A table of point defects in crystals that contain zirconium with density of states near the Fermi level, defect formation energy, maximum shift of a host atom and outward shift of the neighbours

So we have 18 point defects in crystals that contain zirconium. For each, the table shows the density of states near the Fermi level, defect formation energy, maximum shift of a host atom and outward shift of the neighbours, calculated with PBEsol. The code was Quantum ESPRESSO 7.5.

```
crystal    crystal structure                                               defect  DOS within 0.4 eV of the Fermi level (states/eV per atom)  defect formation energy (eV)  max. shift of a host atom (Å)  mean outward shift of neighbours (Å)
ZrV                CsCl type                         Zr vacancy, cell of 31 atoms                                                       1.24                         3.253                          0.045                                   0.0
ZrZnNi4                F-43m                         Zr vacancy, cell of 23 atoms                                                       0.76                         4.183                          0.327                                  -0.1
ZrMo2            cubic Laves                  Mo-on-Zr antisite, cell of 24 atoms                                                       0.71                         1.284                          0.025                                   0.0
Zr2Hf2C3                 R3m           Hf vacancy (site 1 of 2), cell of 27 atoms                                                       0.52                         8.330                          0.108                                   0.1
ZrTi2N3               I4/mmm                  Ti-on-Zr antisite, cell of 30 atoms                                                       0.41                        -0.151                          0.060                                  -0.1
ZrTiN2                  R-3m                  Zr-on-Ti antisite, cell of 28 atoms                                                       0.38                         0.117                          0.058                                   0.1
ZrTiSi4                 F222                  Ti-on-Zr antisite, cell of 36 atoms                                                       0.36                        -0.084                          0.071                                  -0.1
Zr2CS               P6_3/mmc                          C vacancy, cell of 31 atoms                                                       0.33                         3.059                          0.075                                   0.1
Zr2Ti2CN3                R3m           N vacancy (next to 6 Ti), cell of 31 atoms                                                       0.33                         2.680                          0.103                                   0.1
Zr6AlSiC4              P-6m2           Zr vacancy (site 1 of 3), cell of 35 atoms                                                       0.33                         6.253                          0.354                                   0.1
ZrTa4C5                 I4/m  C vacancy (next to 4 Ta and 2 Zr), cell of 29 atoms                                                       0.33                         0.610                          0.123                                   0.1
Zr6CN5                 P-3m1            N vacancy (site 2 of 3), cell of 35 atoms                                                       0.31                         3.455                          0.087                                   0.1
Zr2Hf2CN3              P-6m2                    N-on-C antisite, cell of 32 atoms                                                       0.28                        -2.356                          0.042                                   0.0
ZrHfN2                 P-6m2                         Hf vacancy, cell of 35 atoms                                                       0.26                         4.378                          0.113                                   0.1
Zr3CN2                 P-3m1           Zr vacancy (site 3 of 3), cell of 35 atoms                                                       0.24                         3.967                          0.113                                   0.1
Zr2CuSe4              spinel                         Zr vacancy, cell of 27 atoms                                                       0.21                         3.620                          0.149                                   0.0
Zr2CN                 P4/mmm   Zr vacancy (next to 2 C and 4 N), cell of 31 atoms                                                       0.20                         5.592                          0.116                                   0.1
Zr2HfCN2                P3m1   Zr vacancy (next to 3 C and 3 N), cell of 23 atoms                                                       0.18                         5.528                          0.128                                   0.1
```

Put the maximum shift of a host atom next to the defect formation energy. Mostly, when one goes up, so does the other. But look at the Zr vacancy in Zr2CuSe4 and the Hf vacancy in Zr2Hf2C3. The Zr vacancy in Zr2CuSe4 has the larger maximum shift of a host atom, 0.149 Å against 0.108 Å. Yet its defect formation energy is lower: 3.620 eV against 8.330 eV. Another exception is the C vacancy in ZrTa4C5 and the N vacancy in Zr6CN5. Of the two, the C vacancy in ZrTa4C5 has the larger maximum shift of a host atom, 0.123 Å to 0.087 Å. Yet the defect formation energy of the C vacancy in ZrTa4C5 is lower, 0.610 eV to 3.455 eV. Which crystal has the largest maximum shift of a host atom? That's the Zr vacancy in Zr6AlSiC4, at 0.354 Å. The smallest belongs to the Mo-on-Zr antisite in ZrMo2, at 0.025 Å.